The following table covers 9 crystals of space group Cm that contain bromine. The formation energy and band gap given there were calculated in CP2K 2026.2 with PBE+D3(BJ).

```
crystal	formation energy (eV/atom)	band gap (eV)
LiAlBr2Cl2	-1.620	3.2
AlAgBr2Cl2	-1.126	2.3
AlCuBr2Cl2	-1.052	1.3
AlAuBr2Cl2	-0.925	1.3
Al2SbBr	-0.198	0.4
Al2BiBr	-0.148	0.3
Al2PBr	-0.410	0.0
Al2AsBr	-0.351	0.0
As2P5Br3	-0.102	0.0
```

At -0.102 eV/atom, the formation energy of As2P5Br3 is the highest in the table. That of LiAlBr2Cl2, at -1.620 eV/atom, is the lowest. Crystals with a larger band gap tend, on the whole, to have a lower formation energy. This does not hold for Al2SbBr and Al2PBr. The band gap of Al2SbBr is larger, at 0.4 eV against 0.0 eV, but its formation energy is higher, at -0.198 eV/atom against -0.410 eV/atom. The mean formation energy is -1.181 eV/atom for the 4 crystals that contain chlorine, against -0.242 eV/atom for the rest.